## A table of formation energy, Poisson's ratio, Young's modulus and volume per atom for crystals that contain silicon

I ran MACE-MPA-0 calculations in MACE 0.3.16 for 10 crystals that contain silicon, and the table below gives the formation energy, Poisson's ratio, Young's modulus and volume per atom that came out of them.

| crystal | structure | formation energy (eV/atom) | Poisson's ratio | Young's modulus (GPa) | volume per atom (Å³) |
|---|---|---|---|---|---|
| Zr2TiSiO8 | I-4m2 | −3.273 | 0.34 | 191 | 12.1 |
| Ca2SiGeO6 | Fm-3m | −2.633 | 0.19 | 329 | 10.0 |
| Nb2CoSi2 | Immm | −0.679 | 0.24 | 323 | 14.2 |
| Zr2TiWSi4 | Pm | −0.648 | 0.26 | 227 | 16.0 |
| Co4NiSi10 | Immm | −0.477 | 0.34 | 189 | 13.0 |
| TaVSiC | R3m | −0.428 | 0.38 | 130 | 13.0 |
| Co2Ni2RuSi10 | Imm2 | −0.421 | 0.38 | 127 | 13.6 |
| V3MoSi2 | Fmm2 | −0.409 | 0.31 | 215 | 13.3 |
| Si4GeSn | Cm | 0.153 | 0.30 | 72 | 24.7 |
| Si2Ge4Sn3C | Cm | 0.264 | 0.31 | 72 | 23.3 |

The volume per atom follows the formation energy fairly well, in the sense that crystals whose formation energy is higher mostly have a larger volume per atom too. TaVSiC and Nb2CoSi2 go against the trend. With a formation energy of −0.428 eV/atom, TaVSiC lies above Nb2CoSi2 at −0.679 eV/atom, while its volume per atom is smaller, at 13.0 Å³ against 14.2 Å³. Si4GeSn comes out with the largest volume per atom in the table (24.7 Å³), and Ca2SiGeO6 with the smallest volume per atom (10.0 Å³).